# Computed densities of states near the Fermi level for a set of crystals that contain copper

Calculated values of densities of states near the Fermi level are reported here for 12 crystals that contain copper. They were obtained with SIESTA at the vdW-DF level. The crystal structures had previously been relaxed with PBEsol. Unlike the other columns, the mean atomic mass is obtained from the formula alone and not from the calculations.

| crystal | structure | mean atomic mass (u) | DOS within 0.2 eV of the Fermi level (states/eV per atom) |
|---|---|---|---|
| CuAu | NiAs type | 130.26 | 0.25 |
| CuAg2Sn | Pmn2_1 | 99.50 | 0.27 |
| AlCu3 | Pmm2 | 54.41 | 0.27 |
| Sc2CuGeN4 | P-6m2 | 35.26 | 0.41 |
| NiCu3 | Pmm2 | 62.33 | 0.51 |
| Co2Cu2Ag | R-3m | 70.57 | 0.55 |
| MgZnCu2O4 | Pm | 35.10 | 0.77 |
| CoCu3 | Pmm2 | 62.39 | 0.81 |
| Co3Ni4Cu3 | P3m1 | 60.22 | 0.92 |
| CoNi2Cu2 | R3m | 60.68 | 0.94 |
| CoNi2Cu4Pt | P4/mmm | 78.20 | 1.22 |
| AlCoCuRu | P4mm | 62.63 | 1.23 |

Across the table, the density of states near the Fermi level is highest for AlCoCuRu (1.23 states/eV per atom) and lowest for CuAu (0.25 states/eV per atom). We find no consistent trend linking the mean atomic mass to the density of states near the Fermi level among the entries listed. The 6 crystals that contain cobalt have a mean density of states near the Fermi level of 0.95 states/eV per atom, compared with 0.41 states/eV per atom for the remainder.